## Formation energy, Poisson's ratio and elastic constant C11 of crystals of space group I-42d

What follows are calculated formation energy, Poisson's ratio and elastic constant C11 for 10 crystals of space group I-42d. I did the calculations in Quantum ESPRESSO at the PBEsol level. Unlike the other columns, the mean atomic mass needs no calculation. The formula determines it.

```
crystal  formation energy (eV/atom)  Poisson's ratio  mean atomic mass (u)  C11 (GPa)
Al2TeC                        -0.15            0.264                  48.4      152.1
B2SeC                          0.03            0.147                  28.2      404.4
B2PN                          -0.52            0.146                  16.7      494.0
CuGeP2                        -0.06            0.409                  49.5      104.1
ScInN2                        -0.88            0.359                  46.9      172.3
Zn2GeO4                       -1.60            0.348                  38.2      135.9
GaCuSe2                       -0.45            0.313                  72.8       97.6
Cd2GeO4                       -1.38            0.397                  51.6       93.6
AgPN2                         -0.17            0.317                  41.7      299.4
Mg2TeSe                       -1.01            0.357                  63.8       51.8
```

I get the highest elastic constant C11 for B2PN (494.0 GPa) and the lowest elastic constant C11 for Mg2TeSe (51.8 GPa). There is a loose tendency for crystals with a higher mean atomic mass to have a lower elastic constant C11. An exception I noticed is ScInN2: its mean atomic mass of 46.9 u is above the 38.2 u of Zn2GeO4, but its elastic constant C11, 172.3 GPa, is higher than the 135.9 GPa I get for Zn2GeO4. I averaged the elastic constant C11 separately: 321.9 GPa for the 3 crystals that contain nitrogen, and 148.5 GPa for the rest.